Calculations with HSE06 in VASP gave minimum direct gap, ionisation energy and electron affinity for 14 films that contain cadmium, as tabulated below. Geometries come from an earlier relaxation with PBEsol.

| crystal | crystal structure | film | minimum direct gap (eV) | ionisation energy (eV) | electron affinity (eV) |
|---|---|---|---|---|---|
| Rb2CdCl4(100) | I4/mmm | 13.0 Å | 4.8 | 7.06 | 2.54 |
| CdBiBrO2(010) | P2_1/m | 8.4 Å | 4.1 | 7.06 | 3.05 |
| Zn3Cd2Se2S3(11-20) | R3m | 4.0 Å | 3.5 | 6.63 | 3.14 |
| CdS(110) | zinc blende | 12.4 Å | 2.6 | 6.62 | 4.05 |
| Cd3TeSeS(11-20) | P3m1 | 8.7 Å | 2.3 | 6.09 | 3.81 |
| CdHgSeS(11-20) | – | 8 Å, Se at the surface | 2.2 | 6.32 | 4.09 |
| Cd2PCl(11-20) | P3m1 | 6.5 Å | 2.0 | 5.79 | 3.82 |
| HgCdTe2(11-20) | P3m1 | 9.2 Å | 1.9 | 5.67 | 3.79 |
| Cd2AsBr(11-20) | P3m1 | 8.9 Å | 1.6 | 5.53 | 3.97 |
| CdHg2Se3(11-20) | P3m1 | 8.7 Å | 1.6 | 5.93 | 4.38 |
| Cd4TeSe3(10-10) | – | 15 Å, Te at the surface | 1.4 | 5.56 | 4.11 |
| Cd2AsCl(11-20) | P3m1 | 8.9 Å | 1.4 | 5.53 | 4.09 |
| CdHgTeSe(11-20) | – | 9 Å, Se at the surface | 1.4 | 5.78 | 4.36 |
| SrCd2SbAs(11-20) | – | 9 Å, As at the surface | 1.1 | 4.03 | 2.97 |

Averaged over the 3 crystals that contain arsenic, ionisation energy is 5.03 eV. Over the other crystals it is 6.23 eV. Ionisation energy generally follows minimum direct gap: crystals whose minimum direct gap is larger mostly have a higher ionisation energy. An exception: Cd2AsBr(11-20) has a minimum direct gap of 1.6 eV against 1.4 eV for CdHgTeSe(11-20), so the larger value, but an ionisation energy of 5.53 eV against 5.78 eV, which is lower.